The minimum direct gap, mean nearest-neighbour distance and density shown here for 10 crystals that contain lithium were not measured but calculated, with LDA as implemented in SIESTA. The column for the mean atomic mass was determined by the formula of each compound, not by the calculations.

| crystal | minimum direct gap (eV) | mean nearest-neighbour distance (Å) | density (g/cm³) | mean atomic mass (u) |
|---|---|---|---|---|
| LiNbO3 (Amm2) | 3.09 | 1.88 | 4.1 | 29.57 |
| LiAlO2 (R-3m) | 6.94 | 1.94 | 3.5 | 16.48 |
| NaLi3H4 (Pmmm) | 3.15 | 2.01 | 1.1 | 5.98 |
| LiZnN (half-Heusler) | 0.98 | 2.08 | 5.2 | 28.78 |
| KLiBi2O6 (R32) | 0.27 | 2.15 | 6.8 | 56.00 |
| LiSnN (P6_3mc) | 1.76 | 2.19 | 5.3 | 46.55 |
| LiZnP (half-Heusler) | 1.82 | 2.43 | 3.9 | 34.43 |
| LiZnAgS2 (I-4m2) | 0.83 | 2.48 | 5.0 | 48.86 |
| LiInSe2 (P-4m2) | 1.19 | 2.50 | 4.7 | 69.93 |
| Li3Sb (Fm-3m) | 2.65 | 2.77 | 3.6 | 35.65 |

In most cases, a larger minimum direct gap was accompanied by a lower density. A comparison of LiSnN and LiZnAgS2 gave a contrary result: LiSnN had a larger minimum direct gap (1.76 eV, against 0.83 eV for LiZnAgS2), but its density was higher (5.3 g/cm³, against 5.0 g/cm³). For LiNbO3 and NaLi3H4, the minimum direct gap nearly coincided (3.09 eV against 3.15 eV), but the density did not (4.1 g/cm³ against 1.1 g/cm³). The minimum direct gap ranged from 0.27 eV for KLiBi2O6 to 6.94 eV for LiAlO2.